Results for point defects in crystals that contain tellurium: distance to the site's neighbours and maximum gap near the Fermi level

Using GPAW with PBE+D3(BJ), we obtained the distance to the site's neighbours and maximum gap near the Fermi level of 19 point defects in crystals that contain tellurium, listed in the table below.

| crystal | crystal structure | defect | mean distance to neighbours (Å) | max. gap near the Fermi level (eV) |
|---|---|---|---|---|
| MoTeS | Cm | V-doped, cell of 27 atoms | 2.603 | 0.552 |
| Ga3Te2Se | Cm | 25% As | 2.475 | 0.509 |
| GaInTeSe | R3m | 25% Hg, −2.4% biaxial strain in the (0001) plane | 2.662 | 0.480 |
| Ga4TeSe3 | P3m1 | S-doped, cell of 48 atoms | 2.399 | 0.466 |
| WMoTe4 | P-6m2 | Nb-doped, cell of 24 atoms | 2.745 | 0.433 |
| WTeSe | P-6m2 | I-doped, cell of 24 atoms | 2.790 | 0.427 |
| Al2Te3 | R3 | 25% Mg | 2.834 | 0.405 |
| WMoTe2Se2 | P3m1 | Nb-doped, cell of 24 atoms | 2.656 | 0.398 |
| WMoTe2S2 | P-6m2 | Nb-doped, cell of 24 atoms | 2.469 | 0.378 |
| Mo2TeSe3 | P3m1 | Bi-doped, cell of 24 atoms | 2.838 | 0.378 |
| MoTeSe | P-6m2 | Br-doped, cell of 24 atoms | 2.642 | 0.361 |
| Ga2TeSe | P-6m2 | 12.5% I | 2.802 | 0.345 |
| W2TeS3 | P3m1 | Br-doped, cell of 24 atoms | 2.651 | 0.319 |
| Mo2TeSe2S | P3m1 | 12.5% Sb | 2.818 | 0.289 |
| Mo2TeSeS2 | P3m1 | Bi-doped, cell of 24 atoms | 2.843 | 0.272 |
| Ga4TeSe2S | P3m1 | Sn-doped, cell of 32 atoms | 2.758 | 0.269 |
| MoTe4Br | P-1 | Bi-doped, cell of 24 atoms | 2.978 | 0.258 |
| Bi3Te2Se | P3m1 | 25% S | 2.821 | 0.236 |
| Bi2Te2Se | P2/m | 12.5% I | 3.331 | 0.205 |

- As the maximum gap near the Fermi level grows, the distance to the site's neighbours tends to fall, though not in every case.
- GaInTeSe with 25% Hg and Nb-doped WMoTe2S2 go against this tendency. GaInTeSe with 25% Hg has the larger maximum gap near the Fermi level (0.480 eV against 0.378 eV), yet its distance to the site's neighbours, 2.662 Å, is larger than that of Nb-doped WMoTe2S2, 2.469 Å.
- No crystal in the table exceeds the maximum gap near the Fermi level of V-doped MoTeS, and none falls below that of Bi2Te2Se with 12.5% I.